Computed band gap and minimum optical phonon frequency of crystals of space group P3m1

The table below lists the band gap and minimum optical phonon frequency of 7 crystals of space group P3m1, all calculated with LDA in GPAW.

| crystal | band gap (eV) | min. optical phonon at Γ (cm⁻¹) |
|---|---|---|
| Cd2PI | 0.000 | 31 |
| AlTlAsP | 0.000 | 50 |
| LiInS2 | 0.579 | 55 |
| ZnBeTeSe | 1.339 | 60 |
| AlGaPN | 0.000 | 112 |
| MgZnO2 | 1.836 | 131 |
| YAlO3 | 3.097 | 146 |

A mean band gap of 0.000 eV is found for the 3 crystals that contain phosphorus, against 1.713 eV for all other entries. Crystals with a larger band gap tend to have a higher minimum optical phonon frequency as well, although the trend is not without exceptions. One departure concerns LiInS2 and AlGaPN. The band gap is 0.579 eV for LiInS2 and 0.000 eV for AlGaPN, while the minimum optical phonon frequency is 55 cm⁻¹ and 112 cm⁻¹ respectively, so the minimum optical phonon frequency of LiInS2 is lower despite the larger band gap.

It is known that LDA usually gives band gaps smaller than those measured.